### Table of electron affinity and minimum direct gap for films that contain magnesium

Using GPAW 26.7.0 at the HSE06@PBE level, we calculated the electron affinity and minimum direct gap of 14 films that contain magnesium. The results are tabulated below. Before these calculations, all structures had been relaxed with PBE.

```
crystal	crystal structure	film	electron affinity (eV)	minimum direct gap (eV)
Mg2SeS(11-20)	P3m1	4.1 Å	3.0	4.4
MgH2(001)	rutile	15.0 Å	1.7	5.1
MgF2(001)	rutile	7.7 Å	1.6	8.1
CaMgC4(010)	Cm	3.7 Å	2.9	4.8
MgTa2O6(001)	P4_2/mnm	18.5 Å	4.1	4.7
MgZn5O6(10-10)	P31m	9.9 Å	4.5	3.2
MgGeP2(110)	I-42d	8.2 Å	4.1	1.8
MgHgS2(11-20)	R3m	4.1 Å	3.4	3.8
Mg3Cd3Te2SeS3(10-10)	P31m	19.5 Å	4.2	2.2
MgO(110)	zinc blende	4.9 Å	2.5	4.4
MgSe(110)	rock salt	9.7 Å	3.8	1.6
MgZnTe2(11-20)	P3m1	6.7 Å	3.0	3.1
Mg2PCl(11-20)	P3m1	11.9 Å	3.2	2.3
Mg3Te2S(10-10)	–	12 Å, S at the surface	3.1	3.2
```

Of the crystals listed, MgF2(001) has the largest minimum direct gap (8.1 eV) and MgSe(110) the smallest (1.6 eV). The minimum direct gap and the electron affinity broadly move in opposite directions: crystals with a larger minimum direct gap mostly show a smaller electron affinity. The tendency does not hold for MgTa2O6(001) and MgZnTe2(11-20). The minimum direct gap is 4.7 eV for MgTa2O6(001) and 3.1 eV for MgZnTe2(11-20), while the electron affinity is 4.1 eV and 3.0 eV respectively, so the electron affinity of MgTa2O6(001) is larger.